### Crystals of two elements compared by densities of states near the Fermi level

I ran optB88-vdW calculations in Quantum ESPRESSO for 10 crystals of two elements, and the table collects the resulting densities of states near the Fermi level. The geometries were relaxed beforehand, using PBEsol. I include the mean atomic mass for reference. It depends only on the formula.

```
crystal,structure,mean atomic mass (u),DOS within 0.2 eV of the Fermi level (states/eV per atom)
LaZn5,P6/mmm,77.63,0.38
TaGe2,P6_222,108.74,0.37
Cd2Au3,C2/m,163.15,0.27
ZrAg,CsCl type,99.55,1.48
NbRe,Cmme,139.56,0.82
TaSn,P6_3/mmc,149.83,1.14
AuPd,WC type,151.69,0.59
Ta3Au,Pm-3n,184.95,1.38
YZn5,P6/mmm,69.30,0.32
TiSi,Cmmm,37.98,0.56
```

ZrAg has the highest density of states near the Fermi level here (1.48 states/eV per atom), while Cd2Au3 sits at the other end with 0.27 states/eV per atom. The mean atomic mass tells me little about the density of states near the Fermi level here. The two do not seem to be related in any clear way.